Calculations with PBE+D3(BJ) in Quantum ESPRESSO gave the band gaps shown below for 7 crystals that contain sulfur. Structures: relaxed in advance with PBE, not with the method used for these values. No calculation is needed for the mean atomic mass, which follows from the formula.

```
crystal             band gap (eV)  mean atomic mass (u)
CsLiH4SO5 (Cm)               4.46                 21.33
AgPS3 (C2/m)                 1.31                 47.00
ZnS (wurtzite)               2.07                 48.72
Zn3CdSeS3 (Amm2)             1.00                 60.46
CdZnS2 (Pmc2_1)              1.41                 60.48
Na2BiSbSeS3 (Imm2)           0.36                 68.98
CdHg3SeS3 (Amm2)             0.00                111.17
```

CsLiH4SO5 has the largest band gap in the table, 4.46 eV, and CdHg3SeS3 the smallest, 0.00 eV. Crystals with a higher mean atomic mass mostly have a smaller band gap. ZnS departs from the tendency relative to AgPS3: a higher mean atomic mass (48.72 u against 47.00 u) with a larger band gap (2.07 eV against 1.31 eV). The 3 crystals that contain selenium have a mean band gap of 0.45 eV. The others average 2.31 eV.

PBE+D3(BJ) usually gives band gaps smaller than measured values.